Below you will find 7 crystals of space group Pmmm that contain selenium, together with their lattice parameter b and lattice parameter a. These numbers were calculated using CP2K 2026.2 and PBEsol.

| crystal | b (Å) | a (Å) |
|---|---|---|
| W3SeO12 | 5.2585 | 3.75 |
| Ge3SnSe4 | 5.7427 | 4.05 |
| Pb4TeSeS2 | 6.2046 | 4.38 |
| Pb4Te3Se | 6.4607 | 4.56 |
| Pb4SeS3 | 6.0411 | 4.27 |
| Pb4Te2SeS | 6.3371 | 4.48 |
| Pb6Te3SeS2 | 6.3125 | 4.44 |

Without a single exception, the crystals stand in the same order whether we rank them by lattice parameter b or by lattice parameter a. Splitting the table in two is useful here: the 4 crystals that contain tellurium average 4.46 Å in lattice parameter a, and the others average 4.02 Å. The largest lattice parameter a in this table is that of Pb4Te3Se, 4.56 Å, while the smallest is that of W3SeO12, 3.75 Å.